Crystals that contain oxygen, band gap and net spin moment per atom

Here are 8 crystals that contain oxygen. Their band gap and net spin moment per atom were calculated with HSE06 in the unnamed code. The crystal structures used here were relaxed with r2SCAN first. The mean atomic mass is not a computed result, it follows from the formula.

| crystal | structure | mean atomic mass (u) | band gap (eV) | net moment per atom (μB) |
|---|---|---|---|---|
| Ba2ZrRuO6 | P4/mmm | 56 | 0.00 | 0.2 |
| Sr2TiRuO6 | P4/mmm | 42 | 0.00 | 0.2 |
| SrYFe2O5 | P4/mmm | 41 | 0.00 | 1.0 |
| NiMoO3 | R-3 | 41 | 0.00 | 0.2 |
| NbVO4 | I4_1md | 35 | 2.32 | 0.3 |
| Cr2CoO4 | spinel | 32 | 4.11 | 1.3 |
| Ti5V3O16 | P1 | 27 | 2.34 | 0.1 |
| Mg4NiO5 | C2/m | 24 | 5.27 | 0.2 |

A larger band gap usually goes with a lower mean atomic mass. Cr2CoO4 breaks the pattern relative to Ti5V3O16, with a larger band gap (4.11 eV vs 2.34 eV) but a higher mean atomic mass (32 u vs 27 u).

Some of these crystals exist only on paper, and calculations of this kind can't show which of them can be made.